Using VASP 6.6.1, I obtained the lattice parameter a and density of 13 crystals with the antifluorite structure at the PBE level. These calculated values are listed in the table. The mean atomic mass follows from the formula and does not depend on the calculations.

| crystal | a (Å) | density (g/cm³) | mean atomic mass (u) |
|---|---|---|---|
| W2I | 6.264 | 13.4 | 165 |
| Pt2C | 5.431 | 16.7 | 134 |
| Hf2B | 5.856 | 12.2 | 123 |
| Sr2Os | 7.257 | 6.4 | 122 |
| Zr2Ta | 6.604 | 8.4 | 121 |
| Ca2Ir | 6.896 | 5.5 | 91 |
| Ge2Sn | 6.794 | 5.6 | 88 |
| In2O | 6.411 | 6.2 | 82 |
| Sr2V | 8.046 | 2.9 | 75 |
| Zr2Si | 6.381 | 5.4 | 70 |
| Al2Te | 7.004 | 3.5 | 61 |
| Na2Zr | 7.546 | 2.1 | 46 |
| Ca2P | 6.841 | 2.3 | 37 |

- Of the crystals in the table, Sr2V has the largest lattice parameter a, 8.046 Å, and Pt2C has the smallest, 5.431 Å.
- Crystals with a larger lattice parameter a tend to have a lower density, although the trend is not strict.
- This does not hold for Sr2Os and Zr2Si. Although Sr2Os has the larger lattice parameter a (7.257 Å against 6.381 Å), its density (6.4 g/cm³) is higher than that of Zr2Si (5.4 g/cm³).